The following table contains maximum atomic spin moment, density of states near the Fermi level and distance to the site's neighbours for 6 point defects in crystals that contain nitrogen. The values were calculated with the unnamed code at the PBEsol level.

```
crystal    crystal structure                      defect  max. spin moment of an atom (μB)  DOS within 0.4 eV of the Fermi level (states/eV per atom)  mean distance to neighbours (Å)
Mn2Co2N                 Cmmm   H-doped, cell of 25 atoms                              2.16                                                       0.85                           1.8730
ZrTi5CrN7               I4mm                      20% Fe                              1.89                                                       0.52                           2.0761
TiN                rock salt  Ni-doped, cell of 32 atoms                              1.05                                                       0.45                           2.1181
TiMo3N4                P-6m2  Mn-doped, cell of 32 atoms                              1.86                                                       0.45                           2.1656
Hf3VN4                  Cmmm   C-doped, cell of 32 atoms                              1.07                                                       0.37                           2.1900
Hf5VC2N4                  Cm  Ti-doped, cell of 36 atoms                              0.91                                                       0.32                           2.2025
```

Of all entries, the density of states near the Fermi level is highest for H-doped Mn2Co2N (0.85 states/eV per atom) and lowest for Ti-doped Hf5VC2N4 (0.32 states/eV per atom). The density of states near the Fermi level is mostly lower where the distance to the site's neighbours is larger.